### Computed volume per atom and density, crystals of space group Pmc2_1

The table lists volume per atom and density for 15 crystals of space group Pmc2_1, calculated with PBE in Quantum ESPRESSO 7.5. The atomic mass column is taken from the formula and was not calculated.

| crystal | mean atomic mass (u) | volume per atom (Å³) | density (g/cm³) |
|---|---|---|---|
| ZrHfNb2N4 | 63.94 | 11.281 | 9.4 |
| Ni2SiGe | 54.53 | 12.974 | 7.0 |
| ZrSiC2 | 35.83 | 13.010 | 4.6 |
| InAlN2 | 42.45 | 13.076 | 5.4 |
| GaInN2 | 53.14 | 13.720 | 6.4 |
| NiPdSiGe | 66.46 | 14.403 | 7.7 |
| ZnCdO2 | 52.45 | 14.492 | 6.0 |
| Al2PN | 24.74 | 15.011 | 2.7 |
| Pd2SiGe | 78.39 | 15.814 | 8.2 |
| Pt2SiGe | 122.72 | 16.105 | 12.7 |
| YHfCoNi | 96.26 | 17.824 | 9.0 |
| Zn2SeS | 60.45 | 21.771 | 4.6 |
| NaBS2 | 24.48 | 22.288 | 1.8 |
| Cu2ICl | 72.36 | 23.813 | 5.0 |
| Mg2SeS | 39.91 | 24.926 | 2.7 |

The mean atomic mass and the density tend to rise together, with some exceptions. Cu2ICl and Ni2SiGe run against this: Cu2ICl has the higher mean atomic mass (72.36 u against 54.53 u), yet its density is lower, 5.0 g/cm³ against 7.0 g/cm³.

Although the atoms of Cu2ICl are heavier than those of Ni2SiGe, each takes up 23.813 Å³ against 12.974 Å³. Since density is mean atomic mass divided by volume per atom, that is the full reason Cu2ICl is less dense. A further exception: Zn2SeS has the higher mean atomic mass (60.45 u against 52.45 u), yet its density is lower than that of ZnCdO2 (4.6 g/cm³ against 6.0 g/cm³). Volume per atom: 21.771 Å³ for Zn2SeS, 14.492 Å³ for ZnCdO2. This alone explains why Zn2SeS is the less dense crystal even with heavier atoms, since density is mean atomic mass over volume per atom. Crystals that contain sulfur, 3 in all, show a mean density of 3.0 g/cm³. For the others the mean is 7.0 g/cm³.